Each of the 7 sulfur-doped crystals in the table has its density of states near the Fermi level, maximum atomic spin moment and distance to the site's neighbours from a calculation with r2SCAN, run in the unnamed plane-wave code.

```
crystal	crystal structure	defect	DOS within 0.4 eV of the Fermi level (states/eV per atom)	max. spin moment of an atom (μB)	mean distance to neighbours (Å)
Sr3MnN3	P6_3/m	S-doped, cell of 28 atoms	0.33	1.869	2.1608
MnB2	P6/mmm	S-doped, cell of 24 atoms	0.33	3.293	1.8912
CaRuO3	Pnma	S-doped, cell of 40 atoms	0.31	1.197	2.2016
Ni3O8	R-3	S-doped, cell of 33 atoms	0.28	1.396	1.5924
BaFeO3	P6_3/mmc	S-doped, cell of 30 atoms	0.25	3.777	2.2294
VO2	P4_2/mnm	S-doped, cell of 24 atoms	0.23	1.124	2.3503
La3Ni2O6	I4/mmm	S-doped, cell of 33 atoms	0.15	1.252	2.6200
```

The distance to the site's neighbours and the density of states near the Fermi level tend to move in opposite directions: a larger distance to the site's neighbours usually comes with a lower density of states near the Fermi level. Compare S-doped Sr3MnN3 with S-doped Ni3O8: a larger distance to the site's neighbours for S-doped Sr3MnN3 (2.1608 Å against 1.5924 Å) comes with a higher density of states near the Fermi level (0.33 states/eV per atom against 0.28 states/eV per atom).